### The electron affinity, ionisation energy and band gap of sheets that contain molybdenum

For 14 sheets that contain molybdenum, the table gives the electron affinity, ionisation energy and band gap. These are calculated values, obtained with HSE06@PBE in GPAW. Structure relaxation had been done separately, with PBE+D3(BJ).

```
crystal                       form  electron affinity (eV)  ionisation energy (eV)  band gap (eV)
Ta2Mo2O11             single layer                    5.31                    9.79            4.5
WMoO4                     2 layers                    4.98                    6.73            1.8
ZrMo2O8               single layer                    4.89                    9.99            5.1
MoTeS                     4 layers                    4.76                    5.31            0.5
CdMoTeO6                  2 layers                    4.44                    8.95            4.5
MoS2                      2 layers                    3.86                    5.62            1.8
WMoSe4                    5 layers                    3.65                    4.99            1.3
WMo3S8                single layer                    3.64                    6.05            2.4
MoSe2      turned 180°, Se over Mo                    3.63                    5.22            1.6
W2MoS6                single layer                    3.52                    5.96            2.4
WMo2Se2S4             single layer                    3.45                    5.75            2.3
W2MoSe2S4             single layer                    3.37                    5.70            2.3
WMo2Se4S2             single layer                    3.34                    5.52            2.2
WMoTe4                single layer                    3.21                    4.86            1.6
```

The band gap is largest for ZrMo2O8, with 5.1 eV, and smallest for MoTeS, with 0.5 eV. On the whole, a larger band gap goes with a higher ionisation energy, but not in every case. The trend does not hold for WMo2Se2S4 and WMoO4. With 2.3 eV against 1.8 eV, WMo2Se2S4 has the larger band gap, and still its ionisation energy, at 5.75 eV, is lower than that of WMoO4, at 6.73 eV. Averaged over the 4 crystals that contain oxygen, the band gap is 4.0 eV. For the rest of the table it is 1.8 eV.